# Crystals that contain silver: mean nearest-neighbour distance, formation energy and density

For this part of the report, 18 crystals that contain silver were calculated with PET-MAD-S 1.6 in UPET, and their mean nearest-neighbour distance, formation energy and density are given in the table. The calculations did not establish whether all of the crystals can be synthesised, and some of them are known only on paper.

\begin{tabular}{lrrrr}
\hline
crystal & structure & mean nearest-neighbour distance (Å) & formation energy (eV/atom) & density (g/cm³) \\
\hline
AgPb3 & Cu3Au type & 3.4077 & 0.10 & 10.8 \\
In5Ag2Sn & P4mm & 3.0669 & 0.02 & 8.1 \\
YAg & Cmcm & 3.0259 & -0.32 & 6.6 \\
CdAg5Sn2 & Pmm2 & 2.9610 & 0.02 & 9.5 \\
Ag3Sn & Imm2 & 2.9159 & 0.04 & 9.7 \\
Ag3Au & P6\_3/mmc & 2.9046 & -0.04 & 12.3 \\
YAgSn & P6\_3mc & 2.8783 & -0.68 & 7.4 \\
NaAg4Sb2 & R-3m & 2.8624 & -0.10 & 7.4 \\
In3Ag3SnSb & Pm & 2.8310 & 0.04 & 7.9 \\
AgAuI2 & R3m & 2.8049 & -0.22 & 6.7 \\
ScZn3Ag4 & Im-3m & 2.7951 & -0.04 & 8.3 \\
LiAg & I4\_1/amd & 2.7786 & -0.15 & 5.8 \\
CsAgF2 & P4/mmm & 2.7439 & -1.79 & 5.5 \\
CuAgSnSe3 & Cm & 2.4685 & -0.31 & 5.7 \\
CuAg2TeS3I & Cm & 2.4356 & -0.19 & 5.3 \\
BaAg4N2 & I4\_1/amd & 2.2766 & 0.27 & 7.5 \\
KAgB2H8 & P3m1 & 1.3843 & -0.07 & 1.8 \\
Li3AgH8N4 & I-4 & 1.3047 & -0.39 & 2.3 \\
\hline
\end{tabular}

BaAg4N2 came out with the highest formation energy, 0.27 eV/atom, and CsAgF2 with the lowest formation energy, -1.79 eV/atom. When the crystals were compared, those with a higher density mostly also had a higher formation energy.

An exception to this was YAgSn: its density (7.4 g/cm³) was higher than that of KAgB2H8 (1.8 g/cm³), but its formation energy (-0.68 eV/atom) was lower than that of KAgB2H8 (-0.07 eV/atom). Another exception was Ag3Au compared with BaAg4N2. With 12.3 g/cm³, Ag3Au had the higher density (against 7.5 g/cm³ for BaAg4N2), yet we obtained a lower formation energy for Ag3Au, -0.04 eV/atom against 0.27 eV/atom.